The density and mean nearest-neighbour distance of crystals of space group R-3m

We calculated the density and mean nearest-neighbour distance of 7 crystals of space group R-3m. The calculations used PET-OMAD-S and were run in UPET. The mean atomic mass is not a result of the calculations. It follows from the formula.

<table>
<tr><th>crystal</th><th>density (g/cm³)</th><th>mean atomic mass (u)</th><th>mean nearest-neighbour distance (Å)</th></tr>
<tr><td>NaLiCl2</td><td>2.20</td><td>25</td><td>2.6318</td></tr>
<tr><td>ScAlAs2</td><td>4.84</td><td>55</td><td>2.6458</td></tr>
<tr><td>AlCu</td><td>5.67</td><td>45</td><td>2.5768</td></tr>
<tr><td>GaInSe2</td><td>6.32</td><td>86</td><td>2.8190</td></tr>
<tr><td>NiRuGe4</td><td>7.89</td><td>75</td><td>2.4613</td></tr>
<tr><td>NbAg</td><td>9.79</td><td>100</td><td>2.7994</td></tr>
<tr><td>Hf5N4</td><td>13.88</td><td>105</td><td>2.2345</td></tr>
</table>

As a tendency, the density is higher in crystals whose mean atomic mass is higher. ScAlAs2 and AlCu go against this. ScAlAs2 has a higher mean atomic mass (55 u against 45 u), yet its density is lower (4.84 g/cm³ against 5.67 g/cm³). The atoms of ScAlAs2 are heavier than those of AlCu. Still, ScAlAs2 has the lower density. The reason is its volume per atom: 19.0 Å³ against 13.3 Å³. The density ranges from 2.20 g/cm³ for NaLiCl2 to 13.88 g/cm³ for Hf5N4.